# Crystals that contain gallium, calculated elastic constant C11 and Young's modulus

This memo covers 10 crystals that contain gallium. Their elastic constant C11 and Young's modulus were calculated with CP2K 2026.2 using LDA, and the results are tabulated below. Unlike the other columns, the mean atomic mass is fixed by the formula and not calculated.

```json
[
  {"crystal": "GaIn3As4", "structure": "P-43m", "C11 (GPa)": 89.1, "Young's modulus (GPa)": 77.8, "mean atomic mass (u)": 89},
  {"crystal": "AlGa2Sb3", "structure": "P3m1", "C11 (GPa)": 107.0, "Young's modulus (GPa)": 84.3, "mean atomic mass (u)": 89},
  {"crystal": "GaAlSb2", "structure": "P3m1", "C11 (GPa)": 104.1, "Young's modulus (GPa)": 81.9, "mean atomic mass (u)": 85},
  {"crystal": "Ga4Te2SeS", "structure": "P3m1", "C11 (GPa)": 88.2, "Young's modulus (GPa)": 42.9, "mean atomic mass (u)": 81},
  {"crystal": "LaAlGa", "structure": "P-6m2", "C11 (GPa)": 164.7, "Young's modulus (GPa)": 133.2, "mean atomic mass (u)": 79},
  {"crystal": "Ga4TeSe2S", "structure": "P3m1", "C11 (GPa)": 99.0, "Young's modulus (GPa)": 47.9, "mean atomic mass (u)": 75},
  {"crystal": "Cr3GaN", "structure": "Pm-3m", "C11 (GPa)": 561.9, "Young's modulus (GPa)": 343.2, "mean atomic mass (u)": 48},
  {"crystal": "Ga2PN", "structure": "P-4m2", "C11 (GPa)": 243.5, "Young's modulus (GPa)": 178.9, "mean atomic mass (u)": 46},
  {"crystal": "GaAlP2", "structure": "P-4m2", "C11 (GPa)": 169.4, "Young's modulus (GPa)": 131.7, "mean atomic mass (u)": 40},
  {"crystal": "GaNO4", "structure": "I-4", "C11 (GPa)": 97.9, "Young's modulus (GPa)": 64.8, "mean atomic mass (u)": 25}
]
```

Cr3GaN shows the highest Young's modulus in the table, at 343.2 GPa, whilst Ga4Te2SeS shows the lowest, at 42.9 GPa. Crystals whose Young's modulus is higher mostly show a higher elastic constant C11 as well. GaIn3As4 and Ga4TeSe2S are an exception: the Young's modulus of GaIn3As4 is higher (77.8 GPa against 47.9 GPa), but its elastic constant C11 of 89.1 GPa is lower than that of Ga4TeSe2S (99.0 GPa). Splitting the table, the 3 crystals that contain nitrogen give a mean Young's modulus of 195.6 GPa and the others 85.7 GPa.